For 21 point defects in crystals that contain sulfur, the table lists gap between filled and empty levels and maximum shift of a host atom. These are calculated values, obtained with PBE in VASP 6.6.1.

| crystal | crystal structure | defect | gap between filled and empty levels (eV) | max. shift of a host atom (Å) |
|---|---|---|---|---|
| NiS | P4_2/mmc | Ni-on-S antisite, cell of 32 atoms | 0.00 | 0.083 |
| MnS | R-3m | C interstitial, cell of 29 atoms | 0.37 | 0.768 |
| K2SnAs2S6 | P-3 | As vacancy, cell of 32 atoms | 0.00 | 1.892 |
| Pb2SeS | Pmmm | Se-on-S antisite, +0.75% biaxial strain in the (100) plane, cell of 32 atoms | 0.22 | 0.052 |
| Pb5SeS4 | C2/m | S-on-Pb antisite (next to 4 S and 2 Se), cell of 30 atoms | 0.47 | 0.304 |
| Sc4Se3S3 | – | Se-on-S antisite (6-fold site), sheet, cell of 20 atoms | 1.48 | 0.067 |
| MgZnSeS | P3m1 | Mg interstitial, cell of 37 atoms | 0.03 | 2.560 |
| HfSnS4 | Imma | H interstitial, cell of 25 atoms | 0.00 | 0.222 |
| Cd4HgS5 | R3m | Hg interstitial, cell of 31 atoms | 0.47 | 1.182 |
| Hg2SeS | P3m1 | O interstitial, cell of 37 atoms | 0.00 | 0.681 |
| LiAl5S8 | F-43m | S vacancy (next to 4 Al), cell of 27 atoms | 1.12 | 0.475 |
| Zn2CdS3 | P3m1 | S vacancy (site 4 of 6), cell of 35 atoms | 1.57 | 0.507 |
| Sc2ZnS4 | spinel | Sc interstitial, cell of 29 atoms | 0.00 | 0.370 |
| Cd3TeSeS | P3m1 | S vacancy (site 2 of 2), cell of 35 atoms | 0.53 | 0.842 |
| MgZn3S4 | P3m1 | Cu interstitial, cell of 33 atoms | 0.00 | 0.135 |
| Cd4TeSe2S | P3m1 | S vacancy, cell of 31 atoms | 0.42 | 0.777 |
| Al4InCuS8 | R3m | S vacancy (next to 4 Al), cell of 27 atoms | 0.28 | 0.348 |
| MgMnS2 | Cm | Cu interstitial, cell of 33 atoms | 0.00 | 1.139 |
| Zn2SeS | P-4m2 | S-on-Se antisite, cell of 32 atoms | 1.50 | 0.088 |
| ZnCdSeS | Cm | Cd interstitial, cell of 37 atoms | 0.00 | 0.160 |
| Pb4TeSeS2 | P2/m | Te-on-S antisite (site 1 of 2), cell of 32 atoms | 0.24 | 0.157 |

Comparing maximum shift of a host atom with gap between filled and empty levels across these crystals, I find no recognisable pattern.